For 8 crystals of space group P4/nmm, the bulk moduli were calculated with PBEsol using VASP 6.6.1, and the table gives the results. Of the quantities shown, the mean atomic mass is the one set by the formula alone.

| crystal | bulk modulus (GPa) | mean atomic mass (u) |
|---|---|---|
| CsCdSb | 19 | 122 |
| KMnBi | 22 | 101 |
| RbCdSb | 23 | 107 |
| KCdSb | 25 | 91 |
| NaCdSb | 31 | 86 |
| LaSnO | 67 | 91 |
| LaCuSb2 | 74 | 111 |
| HfAu | 159 | 188 |

Of all entries, HfAu reaches the highest bulk modulus (159 GPa) and CsCdSb the lowest (19 GPa). The bulk modulus does not follow the mean atomic mass in any clear way here. In the series NaCdSb 31 GPa, KCdSb 25 GPa, RbCdSb 23 GPa, CsCdSb 19 GPa, one element moves down a group, and the bulk modulus falls at each step. A mean bulk modulus of 24 GPa holds for the 4 crystals that contain cadmium. The remaining ones average 80 GPa.